The table lists volume per atom, maximum zone-centre phonon frequency without LO shift and minimum optical phonon frequency for 11 crystals of three elements, calculated with MACE-MPA-0 in MACE. Mean atomic masses come from the chemical formulas, not from the calculations.

```
crystal,structure,volume per atom (Å³),"max. phonon at Γ, no LO shift (cm⁻¹)",mean atomic mass (u),min. optical phonon at Γ (cm⁻¹)
Hf2TiO6,Immm,10.4,655.4,55.65,-123
La2ReO5,P4/n,14.9,704.4,68.00,63
Sc2InPd,F-43m,19.5,208.8,77.79,107
GaNi2As,Pmc2_1,13.9,232.1,65.51,83
TiAl8Au3,C222,17.9,314.9,71.22,-48
ZnCdTe2,P3m1,33.2,155.7,108.25,34
Fe4HgPb,P-6m2,15.6,201.4,105.19,-60
HfTiC2,P4/mmm,11.6,608.5,62.59,197
Tl2PdCl4,P4/mmm,33.6,303.7,93.85,18
Zr6CN5,Cmmm,12.3,502.2,52.45,135
Ga2CS,R3m,15.9,456.8,45.88,81
```

The largest volume per atom belongs to Tl2PdCl4, at 33.6 Å³, and the smallest volume per atom to Hf2TiO6, at 10.4 Å³. Crystals with a larger volume per atom tend to have a higher mean atomic mass. Not every pair fits. Although the volume per atom of Ga2CS is larger than that of GaNi2As (15.9 Å³, 13.9 Å³), its mean atomic mass, 45.88 u, is lower than the 65.51 u of GaNi2As. Compared with Fe4HgPb, Sc2InPd too combines a larger volume per atom (19.5 Å³ against 15.6 Å³) with a lower mean atomic mass (77.79 u against 105.19 u).

Read negative phonon frequencies in the table as imaginary ones. One of them is enough to show that this form of the structure is not stable.